## Maximum zone-centre phonon frequency without LO shift and lattice thermal conductivity at 300 K of crystals that contain aluminium

Below are calculated maximum zone-centre phonon frequency without LO shift and lattice thermal conductivity at 300 K for 9 crystals that contain aluminium. Method: PBEsol, program: unnamed code.

```
crystal            max. phonon at Γ, no LO shift (cm⁻¹)  lattice thermal conductivity at 300 K (W/(m K))
Al2Ga3N5 (Imm2)                                   744.4                                               90
Al2In3N5 (I-4m2)                                  684.2                                               54
AlIn2SbP2 (P3m1)                                  419.3                                               29
Al2Ga3As5 (R3m)                                   375.5                                               29
Al3Ga2Sb5 (I-4m2)                                 333.4                                               29
AlGaIn2N4 (R3m)                                   762.5                                               63
Al3InAs4 (Pmm2)                                   369.1                                               20
Al5GaAs6 (P3m1)                                   382.8                                               41
AlIn2Sb2As (P3m1)                                 340.6                                               10
```

There is a rough trend. A higher lattice thermal conductivity at 300 K usually comes with a higher maximum zone-centre phonon frequency without LO shift. This does not hold for Al3Ga2Sb5 and Al3InAs4, though: the lattice thermal conductivity at 300 K of Al3Ga2Sb5 is higher (29 W/(m K) compared with 20 W/(m K)), yet its maximum zone-centre phonon frequency without LO shift is lower than that of Al3InAs4 (333.4 cm⁻¹ compared with 369.1 cm⁻¹).